### Films with (010) faces, calculated mean nearest-neighbour distance and surface energy

The table below lists the mean nearest-neighbour distance and surface energy of 18 films with (010) faces, calculated with PET-OMat-S in UPET 0.3.1.

```
crystal         crystal structure    film  mean nearest-neighbour distance (Å)  surface energy (J/m²)
Sc5InN6(010)                 C2/m  14.5 Å                                 2.17                  2.611
Al3Cu(010)                   R-3m   5.6 Å                                 2.55                  0.986
GaFe2N3(010)                 Imm2  18.9 Å                                 1.83                  1.527
TaW(010)                     Cmme   6.9 Å                                 2.75                  2.780
GeSnN2(010)                  Ima2  11.7 Å                                 1.94                  0.959
NaCoF4(010)                  Cmmm  10.7 Å                                 1.97                  0.170
TaNbO5(010)                    Cm   9.6 Å                                 1.89                  0.709
ScVSi2(010)                Pmc2_1   5.0 Å                                 2.49                  1.589
TiNbSi4(010)                 Amm2   7.0 Å                                 2.49                  1.873
TiAl4Ni(010)                 Amm2   7.8 Å                                 2.55                  1.455
SiGeSn2(010)                 Fmm2   7.9 Å                                 2.64                  0.323
NiPdGe2(010)               P2_1/m   7.1 Å                                 2.38                  1.118
Al5Cu3Ag2(010)               C2/m   6.2 Å                                 2.55                  1.039
ZrTiSi2(010)               Pmc2_1   5.2 Å                                 2.52                  2.127
Ba2AlSb(010)                 Amm2   7.9 Å                                 3.18                  0.481
NbW2MoSi8(010)               Cmmm  11.9 Å                                 2.56                  2.118
CoNiGe2(010)               Pmn2_1  10.7 Å                                 2.36                  1.895
Ga3AlN4(010)                   Cm   7.9 Å                                 1.89                  1.823
```

The data showed no consistent trend between the surface energy and the mean nearest-neighbour distance. The upper end of the surface energy range was 2.780 J/m², for TaW(010). The lower end was 0.170 J/m², for NaCoF4(010).